# Computed volume per atom, minimum optical phonon frequency and maximum zone-centre phonon frequency without LO shift of selected crystals that contain molybdenum

Calculations with PET-MAD-S 1.6 in UPET were carried out for 10 crystals that contain molybdenum, and the resulting volume per atom, minimum optical phonon frequency and maximum zone-centre phonon frequency without LO shift are collected below. Unlike the other values, the mean atomic mass was not calculated but taken from the formula.

```
crystal            structure  volume per atom (Å³)  mean atomic mass (u)  min. optical phonon at Γ (cm⁻¹)  max. phonon at Γ, no LO shift (cm⁻¹)
NaMoN3      cubic perovskite                  12.3                  32.2                             −332                                561.64
Na2TiMoO6             P4/mmm                  11.5                  28.6                             −217                                847.75
VMoS5                   I4mm                  30.1                  43.9                              −71                                465.25
Mg2MoBrN2              P-6m2                  13.6                  42.1                              −57                                633.07
AlAuMo2O8                 P2                  11.2                  45.3                               70                                815.42
Hf2NbMoN4              P-6m2                  10.8                  75.2                               88                                668.94
Ti2PtMoSi4                Pm                  14.9                  62.4                               89                                440.82
TiWMoC2                  R3m                  11.6                  70.3                               92                                630.52
TaNbMo2              Heusler                  16.8                 116.4                              162                                203.94
TiAl4Mo                 Amm2                  15.3                  42.0                              190                                369.45
```

- On the whole, the volume per atom is smaller where the maximum zone-centre phonon frequency without LO shift is higher, although the tendency is not strict.
- An exception is seen for Na2TiMoO6 and Hf2NbMoN4: Na2TiMoO6 has the higher maximum zone-centre phonon frequency without LO shift of the two (847.75 cm⁻¹ against 668.94 cm⁻¹), yet its volume per atom is larger (11.5 Å³ against 10.8 Å³).
- The largest volume per atom in the table is found for VMoS5 (30.1 Å³), the smallest for Hf2NbMoN4 (10.8 Å³).

The phonon frequencies are tabulated with imaginary values shown as negative. Any such value implies that the structure, in this form, is not stable.